# Effective electron mass and density for a set of crystals that contain oxygen

Calculations with r2SCAN in GPAW were carried out for 19 crystals that contain oxygen, and the resulting effective electron mass and density are collected in the table. The column with the mean atomic mass is derived from the formula, not from the calculated results.

\begin{tabular}{lrrr}
\hline
crystal & mean atomic mass (u) & electron mass (mₑ) & density (g/cm³) \\
\hline
Zn3CdO4 (I-42m) & 46.57 & 0.132 & 6.068 \\
BaSn2PbO6 (P4/mmm) & 67.79 & 0.251 & 8.169 \\
AlInO3 (Cm) & 37.96 & 0.294 & 5.533 \\
AgAsO3 (R3m) & 46.16 & 0.335 & 5.285 \\
SiGeO4 (Cmmm) & 27.45 & 0.360 & 5.309 \\
LuAlO3 (P6\_3/mmc) & 49.99 & 0.383 & 7.311 \\
BaTiSO2 (P4/mmm) & 49.85 & 0.423 & 5.089 \\
CaTiSO2 (P4/mmm) & 30.40 & 0.485 & 3.415 \\
SiO2 (C2/c) & 20.03 & 0.528 & 2.328 \\
SrTiO3 (cubic perovskite) & 36.70 & 0.608 & 5.080 \\
BaSrTi2O6 (Fm-3m) & 41.67 & 0.615 & 5.562 \\
BaTiO3 (cubic perovskite) & 46.64 & 0.631 & 6.026 \\
Ba2ZrTiO6 (P4mm) & 50.97 & 0.680 & 6.049 \\
ZrTiPb2O6 (Fm-3m) & 64.95 & 0.790 & 8.168 \\
HfSiO4 (P-3m1) & 45.10 & 0.802 & 3.334 \\
TeO2 (P4\_32\_12) & 53.20 & 1.078 & 5.919 \\
NaLaCo4O8 (F-43m) & 37.54 & 1.141 & 5.712 \\
Ti2SiGeO8 (Imm2) & 27.04 & 1.357 & 4.711 \\
HfTiO4 (P4/mmm) & 48.39 & 2.006 & 8.000 \\
\hline
\end{tabular}

A higher mean atomic mass mostly goes together with a higher density in this table. An exception is found for HfSiO4 and SiGeO4: HfSiO4 has the higher mean atomic mass of the two (45.10 u against 27.45 u), yet its density is lower (3.334 g/cm³ against 5.309 g/cm³). That HfSiO4 is less dense than SiGeO4 despite its heavier atoms comes down to volume. Each atom of HfSiO4 occupies 22.5 Å³, each atom of SiGeO4 only 8.6 Å³, and since density is mean atomic mass over volume per atom, this difference decides the result. A further exception is found for BaTiSO2 and NaLaCo4O8: BaTiSO2 has the higher mean atomic mass of the two (49.85 u against 37.54 u), yet its density is lower (5.089 g/cm³ against 5.712 g/cm³). For BaTiSO2, the mean atomic mass is higher than for NaLaCo4O8, yet the density is lower. This follows from the volumes per atom, 16.3 Å³ for BaTiSO2 against 10.9 Å³ for NaLaCo4O8: density is mean atomic mass divided by volume per atom, and the volume ratio exceeds the mass ratio. The highest density in the table is found for BaSn2PbO6 (8.169 g/cm³), and the lowest density for SiO2 (2.328 g/cm³). Not all of these crystals are necessarily accessible in practice. Such calculations cannot show this, and some of the structures are hypothetical.